For 6 sheets that contain antimony, the effective electron mass and in-plane Young's modulus given here come from PBEsol calculations run in GPAW.

```
crystal   electron mass (mₑ)  in-plane Young's modulus (N/m)
BiSbTe3                  0.1                            55.4
Sb2TeSe2                 0.1                            60.7
BiSbSe3                  0.1                            64.7
SbAsTe2S                 0.1                            67.0
BiSbS3                   0.1                            71.0
Sb2S3                    0.2                            73.9
```

A larger effective electron mass generally goes with a higher in-plane Young's modulus across these crystals. The in-plane Young's modulus ranges from 55.4 N/m for BiSbTe3 to 73.9 N/m for Sb2S3.